A worked example: gap between filled and empty levels, distance to the site's neighbours and change in volume per atom in point defects in crystals that contain phosphorus

Each row of the table is one of 16 point defects in crystals that contain phosphorus, and the columns give the gap between filled and empty levels, distance to the site's neighbours and change in volume per atom. These values were obtained by calculation with HSE06 in the unnamed plane-wave code.

\begin{tabular}{lrrrrr}
\hline
crystal & crystal structure & defect & gap between filled and empty levels (eV) & mean distance to neighbours (Å) & change in volume (\%) \\
\hline
Na3InP2O8 & C2/m & Ge-doped, cell of 56 atoms & 2.143 & 1.75 & 1.6 \\
KPH2O4 & Fdd2 & Ge-doped, cell of 32 atoms & 2.158 & 1.75 & 4.4 \\
Mg2PN3 & Cmc2\_1 & 12.5\% As & 4.921 & 1.77 & 1.4 \\
Zn2PN3 & Cmc2\_1 & 25\% Hg & 2.687 & 2.28 & 6.2 \\
InHgPSe & R3m & 25\% Ga & 0.618 & 2.45 & -2.9 \\
Al4CdP4Se & R3m & S-doped, cell of 40 atoms & 2.352 & 2.48 & -0.6 \\
In3CuP2Te2 & P-4m2 & Ge-doped, cell of 32 atoms & 0.000 & 2.59 & 0.7 \\
In3AgP2Se2 & P-4m2 & Tl-doped, cell of 32 atoms & 0.837 & 2.60 & 0.4 \\
Cu2AgPS4 & Pmn2\_1 & Au-doped, cell of 32 atoms & 2.559 & 2.65 & 2.0 \\
Cu3PSe4 & Pmn2\_1 & 16.7\% Hg & 0.000 & 2.71 & 5.4 \\
CdGeP2 & I-42d & Pb-doped, cell of 40 atoms & 0.791 & 2.80 & 1.7 \\
InP & zinc blende & Sr-doped, cell of 32 atoms & 0.000 & 2.87 & 2.6 \\
ZnSnP2 & I-42d & 25\% Br & 0.594 & 2.89 & 3.3 \\
Cd2Sn2Sb3P & C2 & 25\% Bi & 0.000 & 2.99 & 2.5 \\
Ca3As2P & P-62m & La-doped, cell of 36 atoms & 0.000 & 3.00 & 0.7 \\
YP5 & P2\_1/m & Sr-doped, cell of 36 atoms & 0.000 & 3.12 & 1.5 \\
\hline
\end{tabular}

There is a tendency here, though not a strict law. A larger gap between filled and empty levels generally goes with a smaller distance to the site's neighbours. The trend breaks for Au-doped Cu2AgPS4 and InHgPSe with 25% Ga: Au-doped Cu2AgPS4 has a larger gap between filled and empty levels (2.559 eV, against 0.618 eV for InHgPSe with 25% Ga), but the distance to the site's neighbours of Au-doped Cu2AgPS4 is larger, at 2.65 Å against 2.45 Å. Pb-doped CdGeP2 and Ge-doped In3CuP2Te2 break the trend as well: Pb-doped CdGeP2 has the larger gap between filled and empty levels (0.791 eV against 0.000 eV), yet its distance to the site's neighbours of 2.80 Å is larger than the 2.59 Å of Ge-doped In3CuP2Te2.